This table covers 12 crystals that contain magnesium. The elastic constant C44, minimum direct gap, transverse speed of sound and maximum zone-centre phonon frequency without LO shift shown for each were calculated with LDA, with SIESTA 5.4.2 as the code.

| crystal | C44 (GPa) | minimum direct gap (eV) | transverse speed of sound (km/s) | max. phonon at Γ, no LO shift (cm⁻¹) |
|---|---|---|---|---|
| MgZnAsI (P3m1) | 4.0 | 0.5 | 1.1 | 356.7 |
| MgTe (wurtzite) | 10.8 | 2.5 | 1.8 | 272.1 |
| Mg3Te2Se (P3m1) | 11.3 | 1.9 | 1.9 | 312.5 |
| MgPbSe2 (R-3m) | 45.3 | 0.9 | 2.2 | 232.9 |
| MgS (wurtzite) | 17.9 | 3.3 | 2.8 | 345.6 |
| MgCu2SiS4 (I-42m) | 40.1 | 1.9 | 2.9 | 513.3 |
| MgS (zinc blende) | 26.4 | 3.4 | 2.9 | 348.6 |
| MgZnO2 (P3m1) | 47.0 | 1.9 | 3.0 | 571.7 |
| Mg2ZnCdO4 (P4/mmm) | 90.3 | 2.5 | 4.0 | 587.6 |
| MgGeN2 (P3m1) | 52.9 | 0.2 | 4.0 | 820.8 |
| MgSiN2 (I-42d) | 171.9 | 3.6 | 5.5 | 880.5 |
| MgO (rock salt) | 151.7 | 4.8 | 6.1 | 411.6 |

The transverse speed of sound is highest for MgO (6.1 km/s) and lowest for MgZnAsI (1.1 km/s). There is a tendency for a higher elastic constant C44 to come with a higher transverse speed of sound, with some exceptions.

For MgPbSe2 against MgS (zinc blende) it works the other way: the higher elastic constant C44 belongs to MgPbSe2 (45.3 GPa against 26.4 GPa), but the transverse speed of sound of MgPbSe2 is lower (2.2 km/s against 2.9 km/s). Among the 3 crystals that contain oxygen, the mean transverse speed of sound comes to 4.4 km/s. The other crystals reach a mean of 2.8 km/s.